For 7 crystals of space group P-3m1, the band gaps were computed with HISS, using the unnamed code. The results are given in the table. The crystal structures had been relaxed with PBEsol before these calculations. No calculation was needed for the mean atomic mass, since it follows from the formula.

| crystal | band gap (eV) | mean atomic mass (u) |
|---|---|---|
| GaInN2 | 2.2 | 53 |
| InBN2 | 0.0 | 38 |
| InAlN2 | 2.9 | 42 |
| Gd2O3 | 6.3 | 72 |
| ScInN2 | 2.7 | 47 |
| Y2Se3 | 2.2 | 83 |
| Sr3As2 | 1.3 | 83 |

Looking at the band gap column, the largest value is 6.3 eV for Gd2O3 and the smallest is 0.0 eV for InBN2. In this table there is no clear relation between the band gap and the mean atomic mass.